**Table of minimum optical phonon frequency, mean nearest-neighbour distance and maximum zone-centre phonon frequency without LO shift for crystals of space group R-3m that contain bismuth**

Below are 9 crystals of space group R-3m that contain bismuth with their minimum optical phonon frequency, mean nearest-neighbour distance and maximum zone-centre phonon frequency without LO shift. All values were calculated with PBEsol using SIESTA.

```json
[
  {"crystal": "CuBiO2", "min. optical phonon at Γ (cm⁻¹)": 79.10, "mean nearest-neighbour distance (Å)": 1.958, "max. phonon at Γ, no LO shift (cm⁻¹)": 619},
  {"crystal": "LiBiSe2", "min. optical phonon at Γ (cm⁻¹)": 79.24, "mean nearest-neighbour distance (Å)": 2.829, "max. phonon at Γ, no LO shift (cm⁻¹)": 245},
  {"crystal": "TlBiS2", "min. optical phonon at Γ (cm⁻¹)": 48.50, "mean nearest-neighbour distance (Å)": 2.918, "max. phonon at Γ, no LO shift (cm⁻¹)": 239},
  {"crystal": "Pd3Bi2Te2", "min. optical phonon at Γ (cm⁻¹)": -39.20, "mean nearest-neighbour distance (Å)": 2.764, "max. phonon at Γ, no LO shift (cm⁻¹)": 215},
  {"crystal": "MgZrBi2", "min. optical phonon at Γ (cm⁻¹)": 81.06, "mean nearest-neighbour distance (Å)": 3.005, "max. phonon at Γ, no LO shift (cm⁻¹)": 189},
  {"crystal": "NaBiSe2", "min. optical phonon at Γ (cm⁻¹)": 84.47, "mean nearest-neighbour distance (Å)": 2.975, "max. phonon at Γ, no LO shift (cm⁻¹)": 173},
  {"crystal": "AgBiSe2", "min. optical phonon at Γ (cm⁻¹)": 76.13, "mean nearest-neighbour distance (Å)": 2.845, "max. phonon at Γ, no LO shift (cm⁻¹)": 161},
  {"crystal": "GeBi2Te2Se2", "min. optical phonon at Γ (cm⁻¹)": 30.93, "mean nearest-neighbour distance (Å)": 2.927, "max. phonon at Γ, no LO shift (cm⁻¹)": 156},
  {"crystal": "Bi", "min. optical phonon at Γ (cm⁻¹)": 65.31, "mean nearest-neighbour distance (Å)": 3.096, "max. phonon at Γ, no LO shift (cm⁻¹)": 96}
]
```

Minimum optical phonon frequency ranges from -39.20 cm⁻¹ for Pd3Bi2Te2 to 84.47 cm⁻¹ for NaBiSe2. Knowing the mean nearest-neighbour distance of a crystal in this table says little about its minimum optical phonon frequency. Negative entries in the phonon table denote imaginary frequencies. An imaginary frequency shows that the structure is not stable in this form.